## Table of density and band gap for crystals of space group P3m1 that contain sulfur

We calculate the density and band gap of 8 crystals of space group P3m1 that contain sulfur with LDA in CP2K 2026.2, and the table below gives the results. The mean atomic mass does not come from the calculations: it follows from the formula.

```
crystal      density (g/cm³)  mean atomic mass (u)  band gap (eV)
BiSbS2                 6.599                  98.7            0.0
ZrSnTeSeS2             5.530                  80.1            0.0
In8Se7S                5.611                  94.0            0.2
CdPb2SeS2              7.846                 111.7            0.4
Al8Te2Se3S3            3.461                  50.3            0.6
Ga8Se7S                5.088                  71.4            0.7
MgCd2SeS2              4.387                  65.4            0.9
Al8Se7S                3.523                  50.0            1.1
```

As a tendency, the table pairs a larger band gap with a lower mean atomic mass. CdPb2SeS2 and ZrSnTeSeS2 go against this tendency. The band gap of CdPb2SeS2 is larger (0.4 eV against 0.0 eV), yet its mean atomic mass is higher (111.7 u against 80.1 u). Down the group, the band gap drops step by step: Al8Se7S 1.1 eV, Ga8Se7S 0.7 eV, In8Se7S 0.2 eV.